# Crystals that contain zirconium and their maximum atomic spin moment and density of states near the Fermi level

For 10 crystals that contain zirconium, maximum atomic spin moment and density of states near the Fermi level were calculated with FLEUR MaX-R8.1 at the PBEsol level, and the results are collected below. The crystal structures used here had been relaxed beforehand with PBE. Mean atomic masses were taken from the formulas, not from the calculations.

| crystal | structure | max. spin moment of an atom (μB) | mean atomic mass (u) | DOS within 0.2 eV of the Fermi level (states/eV per atom) |
|---|---|---|---|---|
| ZrCrN2 | P-6m2 | 2.63 | 42.81 | 0.517 |
| Zr3Mn3Sn2 | P-6m2 | 3.27 | 84.49 | 0.964 |
| ZrVN2 | P4/mmm | 1.09 | 42.55 | 0.758 |
| ZrCrRu2 | P4/mmm | 2.11 | 86.34 | 1.102 |
| ZrNbMn | Imma | 0.25 | 79.69 | 0.870 |
| Zr2Co3Os | R-3m | 0.31 | 91.58 | 1.183 |
| ZrCu | CsCl type | 0.00 | 77.39 | 1.415 |
| Zr2Co3Ni | R-3m | 0.42 | 69.66 | 1.253 |
| Zr3CoPd2Ge3 | Amm2 | 0.00 | 84.81 | 0.652 |
| Zr2FeCo3 | R-3m | 1.91 | 69.18 | 1.088 |

No clear connection between density of states near the Fermi level and maximum atomic spin moment appears in these results.